We calculated the static permittivity, birefringence and band gap of 9 crystals of space group R-3m that contain oxygen with r2SCAN, using the unnamed plane-wave code, and collect the values below.

```
crystal    static relative permittivity  birefringence, extraordinary less ordinary index  band gap (eV)
NaAlO2                                8                                             -0.06           5.90
LaCuO2                               12                                             -0.14           2.74
YCuO2                                10                                             -0.16           2.92
Ba3As2O8                             18                                              0.02           5.17
Ca2AuBrO2                             9                                             -0.04           3.25
Ca3Ta2O8                             37                                              0.04           4.79
Ba2CuO2F                             11                                             -0.14           2.54
AlCuO2                                9                                             -0.36           2.25
YAuO2                                11                                             -0.11           3.02
```

As the band gap grows, the birefringence tends to grow with it, though not in every case. NaAlO2 and Ca3Ta2O8 go against this tendency. NaAlO2 has the larger band gap (5.90 eV against 4.79 eV), yet its birefringence, -0.06, is lower than that of Ca3Ta2O8, 0.04.